## Poisson's ratio and volume per atom, calculated for crystals of space group P3m1

The table lists the Poisson's ratio and volume per atom of 10 crystals of space group P3m1, calculated with PET-OMat-S in UPET 0.3.1.

```
crystal      Poisson's ratio  volume per atom (Å³)
AlCoPt                 0.313                 13.58
Ta3NbC2                0.296                 14.04
CoIrRuSi6              0.384                 14.60
Ti2CoCuSn2             0.319                 17.12
SnPbSbN                0.402                 24.40
AlGa2Sb2As             0.242                 27.76
In3SbAsP               0.293                 30.78
In2SbP                 0.301                 31.39
Zn2HgTe3               0.299                 31.91
Cd3Hg3Te5Se            0.330                 35.55
```

Of all the entries, SnPbSbN has the highest Poisson's ratio, at 0.402. The lowest Poisson's ratio, 0.242, is found for AlGa2Sb2As. The Poisson's ratio does not follow the volume per atom in any clear way here.